### Substitution energy and distance to the site's neighbours in point defects in crystals that contain selenium

Values of substitution energy and distance to the site's neighbours are given for 8 point defects in crystals that contain selenium. All were obtained from MACE-MPA-0+D3(BJ) calculations performed with MACE 0.3.16.

| crystal | crystal structure | defect | substitution energy (eV) | mean distance to neighbours (Å) |
|---|---|---|---|---|
| MoSe2 | P6_3/mmc | Y-doped, cell of 24 atoms | −0.17 | 2.7018 |
| HgSe | P3_221 | Ge-doped, cell of 24 atoms | 1.38 | 2.5770 |
| ZrHfSe4 | P-3m1 | P-doped, cell of 36 atoms | 1.87 | 2.5573 |
| Cu2ZnSnSe4 | I-42m | O-doped, cell of 32 atoms | −0.96 | 2.0708 |
| GaInTeSe | Cm | Br-doped, cell of 32 atoms | −0.78 | 2.7664 |
| InSe | P-6m2 | Na-doped, cell of 32 atoms | 0.95 | 2.9329 |
| Bi3SbTe5Se | R3m | S-doped, cell of 40 atoms | 0.02 | 2.7866 |
| WSeS | – | P-doped, sheet, cell of 36 atoms | 0.87 | 2.4345 |

Of the crystals listed, Na-doped InSe has the largest distance to the site's neighbours (2.9329 Å) and O-doped Cu2ZnSnSe4 the smallest (2.0708 Å). For these crystals, the substitution energy and the distance to the site's neighbours appear unrelated. The pure elements serve as the reference for exchanged atoms in the defect energies, all defects being neutral.